Listed below are 10 crystals of space group P31m that contain antimony with their Debye temperature, lattice parameter a and Poisson's ratio, as obtained from MACE-MPA-0 calculations in MACE 0.3.16.

| crystal | elastic Debye temperature (K) | a (Å) | Poisson's ratio |
|---|---|---|---|
| Al2GaIn3Sb6 | 211.5 | 7.849 | 0.30 |
| Al3B3Sb2PN3 | 445.2 | 5.759 | 0.29 |
| Al3B3SbP2N3 | 548.2 | 5.653 | 0.27 |
| AlGa3In2Sb6 | 220.2 | 7.768 | 0.29 |
| TiOsSb | 237.6 | 6.661 | 0.38 |
| Mg3Si2GeSb6 | 133.4 | 7.844 | 0.42 |
| Ga3B2SbAs3N3 | 314.0 | 6.038 | 0.31 |
| In6Sb5N | 194.4 | 7.749 | 0.32 |
| Al2Ga3InSb6 | 233.0 | 7.686 | 0.29 |
| AlGa2In3Sb6 | 209.9 | 7.850 | 0.29 |

For most crystals in the table, a larger lattice parameter a is accompanied by a lower Debye temperature. An exception to this tendency is Al2GaIn3Sb6: its lattice parameter a is larger than that of In6Sb5N (7.849 Å against 7.749 Å), yet its Debye temperature is higher (211.5 K against 194.4 K). When the table is divided into the 3 crystals that contain boron and the rest, mean values of the lattice parameter a of 5.817 Å and 7.630 Å are found. The lattice parameter a ranges from 5.653 Å for Al3B3SbP2N3 to 7.850 Å for AlGa2In3Sb6.